Lattice parameter c, volume per atom and density across a set of crystals of space group Cmcm that contain copper

We calculated the lattice parameter c, volume per atom and density of 6 crystals of space group Cmcm that contain copper with HSE06, using the unnamed plane-wave code. The results are shown in the table below. We should keep in mind that the mean atomic mass is not a calculated result. It is simply read off from the formula.

```
crystal,c (Å),mean atomic mass (u),volume per atom (Å³),density (g/cm³)
ZrCu2,4.50,72.77,15.854,7.62
TiCu2,4.42,58.32,13.286,7.29
SrCuO2,5.79,45.79,13.935,5.46
NiCu2,4.14,61.93,11.398,9.02
Cu2Pt,4.37,107.39,13.172,13.54
AlCu2,4.27,51.36,12.693,6.72
```

The lattice parameter c and the volume per atom tend to go together here. In most cases, a crystal whose lattice parameter c is larger also has a volume per atom that is larger, although there can be exceptions. SrCuO2 does not follow this pattern. Its lattice parameter c of 5.79 Å is larger than the 4.50 Å of ZrCu2, yet its volume per atom, 13.935 Å³, is smaller than that of ZrCu2 (15.854 Å³). The crystal with the largest lattice parameter c is SrCuO2 (5.79 Å), and the one with the smallest lattice parameter c is NiCu2 (4.14 Å).